# Minimum direct gap, electron affinity and surface energy for a set of films with (110) faces that contain nitrogen

Each of the 13 films with (110) faces that contain nitrogen in the table was calculated with PBEsol using Quantum ESPRESSO, and the columns give their minimum direct gap, electron affinity and surface energy.

| crystal | crystal structure | film | minimum direct gap (eV) | electron affinity (eV) | surface energy (J/m²) |
|---|---|---|---|---|---|
| Ca2AuN(110) | Cmcm | 3.4 Å | 0.703 | 2.069 | 0.88 |
| LiZnN(110) | half-Heusler | 6.9 Å | 0.526 | 2.381 | 1.08 |
| YN(110) | rock salt | 10.3 Å | 0.553 | 2.418 | 2.29 |
| ScAlGaN3(110) | I4mm | 8.6 Å | 1.580 | 2.604 | 1.04 |
| Ca2ZnN2(110) | I4/mmm | 10.0 Å | 1.089 | 2.650 | 0.66 |
| Sc4InN5(110) | I4/mmm | 6.8 Å | 0.951 | 2.919 | 1.23 |
| Sc3Ga2N5(110) | I4/mmm | 6.6 Å | 0.836 | 3.148 | 1.11 |
| Sc4AlN5(110) | I4/mmm | 6.6 Å | 0.439 | 3.172 | 1.25 |
| Mg3BN3(110) | P4/mmm | 8.7 Å | 0.900 | 3.313 | 0.80 |
| AlN(110) | rock salt | 11.5 Å | 1.176 | 3.412 | 3.37 |
| TaNO(110) | P2_1/c | 7.0 Å | 1.858 | 3.687 | 1.81 |
| BN(110) | zinc blende | 5.1 Å | 3.218 | 4.067 | 3.10 |
| GaN(110) | zinc blende | 11.1 Å | 1.620 | 4.238 | 1.95 |

There is a general tendency in the table for the minimum direct gap to be larger when the electron affinity is larger. An exception is found in Sc4AlN5(110) and ScAlGaN3(110), where the crystal with the larger electron affinity, Sc4AlN5(110) (3.172 eV against 2.604 eV), has the smaller minimum direct gap, 0.439 eV against 1.580 eV. The largest minimum direct gap in the table belongs to BN(110) (3.218 eV), the smallest to Sc4AlN5(110) (0.439 eV).